Calculated density of states near the Fermi level, net spin moment per atom and degree of spin polarisation near the Fermi level for crystals of space group R-3m

What follows are calculated density of states near the Fermi level, net spin moment per atom and degree of spin polarisation near the Fermi level for 7 crystals of space group R-3m. I did the calculations in CP2K at the PBEsol level. The structures themselves come from an earlier relaxation with r2SCAN. The column with the mean atomic mass is taken from the formula, not from the calculations.

| crystal | DOS within 0.2 eV of the Fermi level (states/eV per atom) | mean atomic mass (u) | net moment per atom (μB) | degree of spin polarisation (%) |
|---|---|---|---|---|
| HfVO4 | 0.504 | 49 | 0.17 | 100.00 |
| CaCoF6 | 0.628 | 27 | 0.12 | 99.98 |
| NaNiO2 | 0.595 | 28 | 0.25 | 99.99 |
| TiAl3Co3W | 0.746 | 61 | 0.18 | 4.35 |
| Mn4GeTe5 | 0.322 | 93 | 1.95 | 19.94 |
| NaFeO2 | 0.264 | 28 | 1.23 | 14.49 |
| LiNiO2 | 0.586 | 24 | 0.25 | 100.00 |

Mn4GeTe5 comes out on top in net spin moment per atom at 1.95 μB, while CaCoF6 sits at the bottom with 0.12 μB. There is a loose tendency for crystals with a higher density of states near the Fermi level to have a smaller net spin moment per atom. An exception I noticed is NaNiO2: its density of states near the Fermi level of 0.595 states/eV per atom is above the 0.504 states/eV per atom of HfVO4, but its net spin moment per atom, 0.25 μB, is larger than the 0.17 μB I get for HfVO4.